The values in the following table are the band gap, elastic constant C33, elastic constant C44 and elastic constant C11 of 10 crystals that contain selenium. I obtained them from rev-vdW-DF2 calculations carried out in CP2K 2026.2.

```
crystal,structure,band gap (eV),C33 (GPa),C44 (GPa),C11 (GPa)
WSeS,P-3m1,0.80,51.27,15.1,216.73
SiSeS,P3m1,0.61,35.23,10.8,175.00
Zn2SeS,P-4m2,1.32,88.02,39.4,111.37
Cd5Te4Se,I4/mmm,0.00,89.18,17.7,79.75
Hg5Te4Se,I4/mmm,0.00,77.49,13.4,77.27
Sn2TeSe,P4/mmm,0.00,115.69,14.9,76.01
Ga2Te2Se,R-3m,0.00,45.44,8.3,72.21
Ba2Bi2Se5,P-3m1,0.45,50.50,29.4,71.69
Hg2SeS,P-4m2,0.00,56.90,15.4,69.91
Hg2TeSe,R3m,0.00,63.00,9.0,57.52
```

No crystal here exceeds the elastic constant C11 of WSeS, which is 216.73 GPa, and none falls below that of Hg2TeSe, which is 57.52 GPa. I see a general tendency for the elastic constant C11 to be higher in crystals whose band gap is larger. The tendency does not hold for Ba2Bi2Se5 and Cd5Te4Se: with 0.45 eV the band gap of Ba2Bi2Se5 is larger than the 0.00 eV of Cd5Te4Se, while the elastic constant C11 of Ba2Bi2Se5, 71.69 GPa, is lower than that of Cd5Te4Se, 79.75 GPa.